The surface energy, ionisation energy and electron affinity of 15 films that contain calcium are given in the table. All of them were obtained from calculations with PBE in GPAW.

```
crystal           crystal structure    film  surface energy (J/m²)  ionisation energy (eV)  electron affinity (eV)
SrCa2F6(110)                   Immm  13.0 Å                  0.332                    7.85                    1.37
Na5SrCaP3(100)                I-4m2   9.9 Å                  0.380                    2.39                    2.30
Ca2Bi(001)                   I4/mmm   8.5 Å                  0.421                    2.94                    2.91
Ca2PbF6(10-10)                P-3m1  10.4 Å                  0.507                    6.78                    2.15
CaHfTeO2(100)                  I4mm   3.8 Å                  0.528                    4.34                    2.68
CaHCl(11-20)               P6_3/mmc   5.8 Å                  0.535                    4.57                    1.70
CaAl2SiPb(11-20)               P3m1   6.5 Å                  0.592                    3.93                    3.89
CaAl2GaAs(11-20)               P3m1   4.2 Å                  0.626                    4.20                    3.55
Ca2TeSe(11-20)                 R-3m   8.7 Å                  0.630                    4.51                    2.63
CaZrBi2(11-20)                 R-3m   8.6 Å                  0.664                    3.87                    3.83
CaTa2O6(100)               P4_2/mnm   9.8 Å                  0.719                    7.53                    4.56
CaHfPN(11-20)                   R3m   3.5 Å                  0.730                    4.58                    2.70
CaAl2Ge2(10-11)               P-3m1   6.5 Å                  0.869                    4.20                    4.11
CaLiAs(10-10)                 P-62m  18.6 Å                  0.905                    2.96                    2.08
CaSnO3(001)                    Pnma   8.4 Å                  1.143                    6.07                    4.73
```

I could not find any clear connection between the surface energy and the ionisation energy in these crystals. Among the 3 crystals that contain oxygen, the ionisation energy averages 5.98 eV, while the other crystals average 4.40 eV. The ionisation energy ranges from 2.39 eV for Na5SrCaP3(100) up to 7.85 eV for SrCa2F6(110).